## Density of states near the Fermi level, maximum shift of a host atom and defect formation energy of point defects in crystals that contain nitrogen

Calculations with PBEsol in Quantum ESPRESSO 7.5 gave density of states near the Fermi level, maximum shift of a host atom and defect formation energy for 10 point defects in crystals that contain nitrogen, as tabulated below.

```
crystal   crystal structure                                      defect  DOS within 0.4 eV of the Fermi level (states/eV per atom)  max. shift of a host atom (Å)  defect formation energy (eV)
WN                NiAs type                 W vacancy, cell of 35 atoms                                                       0.41                            0.2                         -0.70
Ti3InN4               Pm-3m         Ti-on-In antisite, cell of 32 atoms                                                       0.39                            0.1                         -6.40
TiNbCN               P4/mmm         Ti-on-Nb antisite, cell of 32 atoms                                                       0.38                            0.0                         -0.99
VW2N3                 P-6m2   N vacancy (next to 6 W), cell of 23 atoms                                                       0.38                            0.0                          0.68
Zr4Al2CN              P-3m1           Al interstitial, cell of 33 atoms                                                       0.37                            1.8                         -0.35
WMoN2              P6_3/mmc                 W vacancy, cell of 31 atoms                                                       0.37                            0.1                         -0.60
Nb2CN                 P-3m1            B interstitial, cell of 49 atoms                                                       0.36                            0.4                          2.35
HfTi2CN2              P-3m1            N interstitial, cell of 25 atoms                                                       0.26                            0.2                          2.53
Ti3CN2                P-3m1  Ti vacancy (next to 6 N), cell of 23 atoms                                                       0.24                            0.1                          4.47
Hf2CN                  R-3m           C-on-N antisite, cell of 28 atoms                                                       0.21                            0.0                          1.92
```

- Defect formation energy generally runs against density of states near the Fermi level: crystals whose density of states near the Fermi level is higher mostly have a lower defect formation energy.
- The N vacancy in VW2N3 and the W vacancy in WMoN2 do not fit this pattern. Density of states near the Fermi level is higher for the N vacancy in VW2N3 (0.38 states/eV per atom against 0.37 states/eV per atom), while its defect formation energy is higher (0.68 eV against -0.60 eV).
- Another exception: the N interstitial in HfTi2CN2 has a higher density of states near the Fermi level than the C-on-N antisite in Hf2CN (0.26 states/eV per atom versus 0.21 states/eV per atom), while its defect formation energy is higher (2.53 eV versus 1.92 eV).
- Values of density of states near the Fermi level range from 0.21 states/eV per atom for the C-on-N antisite in Hf2CN to 0.41 states/eV per atom for the W vacancy in WN.
- Averaged over the 6 crystals that contain carbon, density of states near the Fermi level is 0.30 states/eV per atom. Over the other crystals it is 0.39 states/eV per atom.

Only neutral defects are considered. The atoms involved are exchanged with the pure elements.